Let's look at 8 films with (010) faces that contain phosphorus. We use GPAW 26.7.0 with PBEsol to calculate their ionisation energy and band gap, and the table sums them up. The geometry comes from another method: we relax each crystal structure with PBE before computing anything else.

| crystal | crystal structure | film | ionisation energy (eV) | band gap (eV) |
|---|---|---|---|---|
| Ga3Sb2P(010) | Imm2 | 12.7 Å | 4.57 | 0.22 |
| AlGa2As2P(010) | Imm2 | 8.0 Å | 5.20 | 1.06 |
| Al2GaAsP2(010) | Imm2 | 17.8 Å | 5.32 | 0.93 |
| AlGaInP3(010) | Imm2 | 6.0 Å | 5.37 | 0.43 |
| Al2GaInP4(010) | Cm | 9.9 Å | 5.45 | 1.07 |
| AlGa2InP4(010) | Cm | 9.9 Å | 5.48 | 1.47 |
| Al2AsP(010) | Cm | 11.9 Å | 5.52 | 1.06 |
| AlGa3AsP3(010) | Cm | 3.9 Å | 5.57 | 1.94 |

AlGa3AsP3(010) has the highest ionisation energy in the table, 5.57 eV, and Ga3Sb2P(010) has the lowest, 4.57 eV. The table shows a clear tendency. Crystals whose band gap is larger mostly have an ionisation energy that is higher too. AlGa2As2P(010) breaks this: its band gap is 1.06 eV against 0.43 eV for AlGaInP3(010), so it has the larger band gap, yet its ionisation energy of 5.20 eV is lower than the 5.37 eV of AlGaInP3(010).